### Calculated formation energies of crystals that contain niobium

Calculations with PBEsol in Quantum ESPRESSO have given us the formation energies of 10 crystals that contain niobium, which are set out in the table below. We list the mean atomic mass only for reference, since it follows from the chemical formula and not from the calculations.

\begin{tabular}{lrrr}
\hline
crystal & structure & formation energy (eV/atom) & mean atomic mass (u) \\
\hline
Nb2CN & P4/mmm & -0.930 & 53 \\
K2Li8NbVO10 & P1 & -2.217 & 20 \\
Nb2AsP & Pc & -0.907 & 73 \\
Nb2MoO6 & P4\_2/mnm & -2.401 & 42 \\
TiTa2NbC4 & Cm & -0.771 & 69 \\
Hf3Nb2Se10 & I4/mmm & -0.718 & 101 \\
Nb4MoCN4 & P3m1 & -1.012 & 54 \\
Hf2NbCN2 & P3m1 & -1.495 & 82 \\
TaNbMoC2 & R3m & -0.500 & 79 \\
Nb2CN & Cmmm & -0.944 & 53 \\
\hline
\end{tabular}

The highest formation energy in the table belongs to TaNbMoC2 (-0.500 eV/atom), and the lowest to Nb2MoO6 (-2.401 eV/atom). On the whole, crystals with a higher mean atomic mass also tend to have a higher formation energy, although the trend is not without exceptions. This tendency does not hold everywhere. Hf2NbCN2 has a higher mean atomic mass than Nb2CN (P4/mmm) (82 u against 53 u), yet its formation energy of -1.495 eV/atom is lower than the -0.930 eV/atom of Nb2CN (P4/mmm). For the rest of the table the mean formation energy is -1.561 eV/atom, whereas for the 6 crystals that contain carbon it is -0.942 eV/atom. The calculations do not establish that all of these crystals can be made, and some of them are purely hypothetical.